Data on films that contain tellurium: ionisation energy, mean nearest-neighbour distance and band gap

Below are the ionisation energy, mean nearest-neighbour distance and band gap of 9 films that contain tellurium. All values come from PBEsol calculations run in the unnamed code.

| crystal | crystal structure | film | ionisation energy (eV) | mean nearest-neighbour distance (Å) | band gap (eV) |
|---|---|---|---|---|---|
| ZnBeTe2(110) | I-42d | 4.1 Å | 5.550 | 2.40 | 2.6 |
| ZnTe(110) | zinc blende | 6.4 Å | 5.205 | 2.58 | 1.4 |
| MgZn2Te3(100) | Imm2 | 6.5 Å | 5.352 | 2.62 | 1.7 |
| ZnCdTe2(11-20) | P3m1 | 13.3 Å | 5.235 | 2.65 | 1.5 |
| MgHgTe2(11-20) | R3m | 6.9 Å | 5.253 | 2.76 | 1.3 |
| HgTe(110) | zinc blende | 7.0 Å | 4.876 | 2.77 | 0.7 |
| Pb3TeSeS(11-20) | P3m1 | 8.7 Å | 4.760 | 2.82 | 1.1 |
| Pb4TeSe2S(110) | P4mm | 9.2 Å | 4.390 | 2.87 | 0.5 |
| GeSn4Te5(11-20) | R-3m | 4.4 Å | 4.432 | 2.89 | 0.6 |

At 2.89 Å, the mean nearest-neighbour distance of GeSn4Te5(11-20) is the largest in the table. The smallest is that of ZnBeTe2(110), at 2.40 Å. The mean nearest-neighbour distance and the band gap tend to move in opposite directions: a larger mean nearest-neighbour distance usually goes with a smaller band gap. MgZn2Te3(100) departs from this pattern relative to ZnTe(110). Its mean nearest-neighbour distance is larger, 2.62 Å against 2.58 Å, while its band gap is larger, 1.7 eV against 1.4 eV.